Elastic constant C11, lattice parameter a and elastic constant C33 for a set of crystals of space group I422

For 7 crystals of space group I422, elastic constant C11, lattice parameter a and elastic constant C33 were calculated with SevenNet 0.13.0 at the SevenNet-0 level, and the results are collected below.

```json
[
  {"crystal": "CoHgPb4", "C11 (GPa)": 50.61, "a (Å)": 7.5308, "C33 (GPa)": 83.86},
  {"crystal": "In4NiAg", "C11 (GPa)": 65.10, "a (Å)": 6.7579, "C33 (GPa)": 70.15},
  {"crystal": "MnRuSn4", "C11 (GPa)": 107.72, "a (Å)": 6.5349, "C33 (GPa)": 77.71},
  {"crystal": "MnAl4Cu", "C11 (GPa)": 108.24, "a (Å)": 5.8043, "C33 (GPa)": 111.30},
  {"crystal": "SrCaCo8Sn4", "C11 (GPa)": 110.03, "a (Å)": 7.8283, "C33 (GPa)": 133.17},
  {"crystal": "SrCaPd8Sn4", "C11 (GPa)": 124.22, "a (Å)": 8.2114, "C33 (GPa)": 166.85},
  {"crystal": "Al4CuIr", "C11 (GPa)": 133.30, "a (Å)": 5.9521, "C33 (GPa)": 129.19}
]
```

For elastic constant C33, the range runs from 70.15 GPa for In4NiAg up to 166.85 GPa for SrCaPd8Sn4. Crystals with a higher elastic constant C11 mostly have a higher elastic constant C33 as well, though not in every case. For In4NiAg and CoHgPb4, things go the other way: In4NiAg leads in elastic constant C11 with 65.10 GPa against 50.61 GPa, but its elastic constant C33 is lower, at 70.15 GPa compared with 83.86 GPa.